The table covers 10 sheets that contain hafnium. Each row gives the ionisation energy, energy above the bulk, mean nearest-neighbour distance and electron affinity as calculated with PBE+D3(BJ) in the unnamed code.

\begin{tabular}{lrrrrr}
\hline
crystal & form & ionisation energy (eV) & energy above the bulk (J/m²) & mean nearest-neighbour distance (Å) & electron affinity (eV) \\
\hline
HfSe2 & 4 layers & 5.432 & 0.48 & 2.69 & 5.075 \\
ZrHf2Se6 & 4 layers & 5.442 & 0.46 & 2.67 & 5.162 \\
Hf3TiSe8 & single layer & 5.290 & 0.45 & 2.63 & 5.218 \\
ZrHfS4 & 3 layers & 6.339 & 0.42 & 2.54 & 5.338 \\
ZrHf2Se4S2 & single layer & 5.628 & 0.42 & 2.60 & 5.101 \\
Hf3Se5S & single layer & 5.546 & 0.42 & 2.63 & 4.972 \\
Hf2Se3S & single layer & 5.598 & 0.41 & 2.62 & 5.047 \\
Hf4PtSe2S8 & single layer & 5.822 & 0.41 & 2.52 & 4.967 \\
Hf3SeS5 & single layer & 6.043 & 0.39 & 2.55 & 5.084 \\
HfBrN & 2 layers & 6.091 & 0.26 & 2.33 & 3.969 \\
\hline
\end{tabular}

The mean nearest-neighbour distance ranges from 2.33 Å for HfBrN up to 2.69 Å for HfSe2. There is a tendency for the mean nearest-neighbour distance to be smaller where the ionisation energy is higher. Compare ZrHf2Se6 with Hf3TiSe8: at 5.442 eV against 5.290 eV, the ionisation energy of ZrHf2Se6 is higher, while its mean nearest-neighbour distance of 2.67 Å is larger than the 2.63 Å of Hf3TiSe8.